In this section we look at 12 crystals of space group Imm2, whose Debye temperature, maximum zone-centre phonon frequency without LO shift, minimum optical phonon frequency and mean nearest-neighbour distance were calculated with Stillinger-Weber in LAMMPS 22 Jul 2025 and are given in the table below.

```
crystal      elastic Debye temperature (K)  max. phonon at Γ, no LO shift (cm⁻¹)  min. optical phonon at Γ (cm⁻¹)  mean nearest-neighbour distance (Å)
Zn7Se6S                             283.46                                 435.0                            49.35                                2.425
Zn3TeSe2                            283.17                                 324.2                            89.89                                2.494
Zn4CdTeSe4                          258.39                                 328.4                            50.07                                2.500
Zn4HgTeSe4                          243.22                                 324.8                            44.34                                2.504
CdHg4S5                             222.64                                 360.2                            50.07                                2.533
Hg3SeS2                             189.06                                 344.9                            59.60                                2.552
ZnCd2Hg2Se5                         213.46                                 303.4                            40.04                                2.578
ZnHg2Te2S                           166.24                                 405.6                            46.53                                2.598
Hg3TeSeS                            158.91                                 332.9                            49.52                                2.621
Hg5Te2Se2S                          154.98                                 329.9                            32.23                                2.647
ZnHg2Te3                            154.67                                 258.6                            46.67                                2.697
Zn2CdHg2Te5                         170.63                                 267.3                            33.39                                2.724
```

Of the crystals in the table, Zn2CdHg2Te5 has the largest mean nearest-neighbour distance, 2.724 Å, and Zn7Se6S the smallest, 2.425 Å. On the whole, crystals with a higher Debye temperature tend to have a smaller mean nearest-neighbour distance, although the trend is not without exceptions. Looking closely, Zn2CdHg2Te5 and Hg3TeSeS do not fit the pattern. The Debye temperature is 170.63 K for Zn2CdHg2Te5 and 158.91 K for Hg3TeSeS, while the mean nearest-neighbour distance is 2.724 Å for Zn2CdHg2Te5 and 2.621 Å for Hg3TeSeS, so the mean nearest-neighbour distance of Zn2CdHg2Te5 is larger.